# Computed shear modulus, elastic constant C11 and band gap of crystals that contain gallium

Calculations with PBE in Quantum ESPRESSO 7.5 supplied the shear modulus, elastic constant C11 and band gap of the 8 crystals that contain gallium shown in the table.

| crystal | structure | shear modulus (GPa) | C11 (GPa) | band gap (eV) |
|---|---|---|---|---|
| LiGaF4 | P-43m | 13.3 | 46.24 | 5.6 |
| Al2GaInP4 | R3m | 42.8 | 139.97 | 1.2 |
| AlGa2As2P | I-4m2 | 43.4 | 133.76 | 1.1 |
| AlGaAg2O4 | P-3m1 | 53.1 | 243.92 | 1.0 |
| Ga3InN4 | Pm-3m | 113.9 | 266.01 | 0.0 |
| AlGaInAs3 | P3m1 | 32.7 | 105.53 | 0.0 |
| ScGa3 | Cu3Au type | 36.0 | 125.68 | 0.0 |
| GaNi | CsCl type | 42.3 | 172.86 | 0.0 |

The elastic constant C11 is highest for Ga3InN4, with 266.01 GPa, and lowest for LiGaF4, with 46.24 GPa. On the whole, the shear modulus increases with the elastic constant C11, though the trend admits exceptions. One departure from the trend concerns GaNi and AlGa2As2P. The elastic constant C11 is 172.86 GPa for GaNi and 133.76 GPa for AlGa2As2P, while the shear modulus is 42.3 GPa and 43.4 GPa respectively, so the shear modulus of GaNi is lower.